Listed: electron affinity, band gap and surface energy of 7 films that contain lanthanum. All values were calculated with PBE in the unnamed plane-wave code.

\begin{tabular}{lrrrrr}
\hline
crystal & crystal structure & film & electron affinity (eV) & band gap (eV) & surface energy (J/m²) \\
\hline
NaLaO2(110) & I4\_1/amd & 8.5 Å & 1.69 & 1.7 & 1.15 \\
La2NiSnO6(010) & P2\_1/c & 5.8 Å & 3.84 & 0.6 & 0.93 \\
LaHS(100) & P4/nmm & 16.3 Å & 3.14 & 0.5 & 0.91 \\
La2AlFeO6(11-20) & R-3 & 11.1 Å & 4.47 & 0.4 & 0.90 \\
LaAgSO(100) & P4/nmm & 16.4 Å & 2.89 & 1.1 & 0.78 \\
LaClO(100) & P4/nmm & 4.1 Å & 2.29 & 4.6 & 0.37 \\
NaLaSeO(11-20) & R3m & 16.0 Å & 2.26 & 1.7 & 0.33 \\
\hline
\end{tabular}

A tendency is seen for the band gap to be smaller in crystals whose electron affinity is larger. Against the tendency, the band gap of LaClO(100) is larger than that of NaLaO2(110) (4.6 eV against 1.7 eV), although LaClO(100) has the larger electron affinity (2.29 eV against 1.69 eV).

Band gap: maximum for LaClO(100) (4.6 eV), minimum for La2AlFeO6(11-20) (0.4 eV). For LaClO(100) and NaLaSeO(11-20), the electron affinities nearly coincide at 2.29 eV and 2.26 eV, whereas the band gap is 4.6 eV for LaClO(100) and 1.7 eV for NaLaSeO(11-20).